Crystals of space group P3m1 and their calculated estimated Vickers hardness, formation energy and mean nearest-neighbour distance

The entries in the table are the estimated Vickers hardness, formation energy and mean nearest-neighbour distance of 10 crystals of space group P3m1, computed with PET-MAD-S 1.6 in UPET 0.3.1.

| crystal | estimated Vickers hardness (GPa) | formation energy (eV/atom) | mean nearest-neighbour distance (Å) |
|---|---|---|---|
| Ga5In3Sb8 | 4 | -0.21 | 2.6970 |
| GaIn2N3 | 10 | -0.23 | 2.0480 |
| GaIn2Sb3 | 3 | -0.22 | 2.7426 |
| AlGa2InSb4 | 4 | -0.22 | 2.6836 |
| GaIn2As3 | 4 | -0.38 | 2.5462 |
| Ga5In3P8 | 6 | -0.42 | 2.4042 |
| GaIn2P3 | 5 | -0.39 | 2.4546 |
| Al4PN3 | 12 | -1.18 | 1.9431 |
| GaAlN2 | 18 | -1.16 | 1.9063 |
| Ga2InSb3 | 4 | -0.22 | 2.6829 |

Of the crystals listed, GaAlN2 has the highest estimated Vickers hardness, 18 GPa, and GaIn2Sb3 the lowest, 3 GPa. On the whole, the estimated Vickers hardness is lower where the mean nearest-neighbour distance is larger. Taking the 3 crystals that contain nitrogen as one group and the rest as another, the mean estimated Vickers hardness comes to 13 GPa and 4 GPa.